Here we collect calculated Young's modulus, maximum zone-centre phonon frequency without LO shift and transverse speed of sound for 12 crystals that contain tin. The calculations used PET-MAD-S 1.6 and were run in UPET 0.3.1.

| crystal | Young's modulus (GPa) | max. phonon at Γ, no LO shift (cm⁻¹) | transverse speed of sound (km/s) |
|---|---|---|---|
| HfGe2SnO8 (I-4) | 217.82 | 794 | 3.3 |
| Mg4SnN4 (P-43m) | 214.15 | 627 | 4.8 |
| GeSn3C2 (Cmc2_1) | 132.42 | 597 | 2.9 |
| Si5Ge8Sn3 (Pmm2) | 96.32 | 387 | 2.9 |
| Zn2Sn2SbAsP2 (P1) | 84.03 | 322 | 2.5 |
| Ag2SiSn (Pmn2_1) | 35.75 | 258 | 1.3 |
| ZnSnAs2 (P3m1) | 76.81 | 239 | 2.4 |
| SiGeSn2 (C222) | 42.82 | 233 | 1.6 |
| Cu2AgSn (Pmmn) | 76.82 | 187 | 1.7 |
| GeSnPb4 (P3m1) | 38.51 | 180 | 1.4 |
| GeSn2Sb (Cm) | 53.69 | 152 | 1.7 |
| CsSnI2Cl (Pmmm) | 19.92 | 114 | 1.3 |

The Young's modulus and the maximum zone-centre phonon frequency without LO shift tend to go together in this table: a higher Young's modulus usually comes with a higher maximum zone-centre phonon frequency without LO shift. The trend does not hold for Cu2AgSn and Ag2SiSn. The Young's modulus is 76.82 GPa for Cu2AgSn and 35.75 GPa for Ag2SiSn, while the maximum zone-centre phonon frequency without LO shift is 187 cm⁻¹ and 258 cm⁻¹ respectively, so the maximum zone-centre phonon frequency without LO shift of Cu2AgSn is lower. The maximum zone-centre phonon frequency without LO shift is highest for HfGe2SnO8 (794 cm⁻¹) and lowest for CsSnI2Cl (114 cm⁻¹).

Calculations of this kind do not tell us whether all of these crystals can actually be made, and some of them exist only on paper.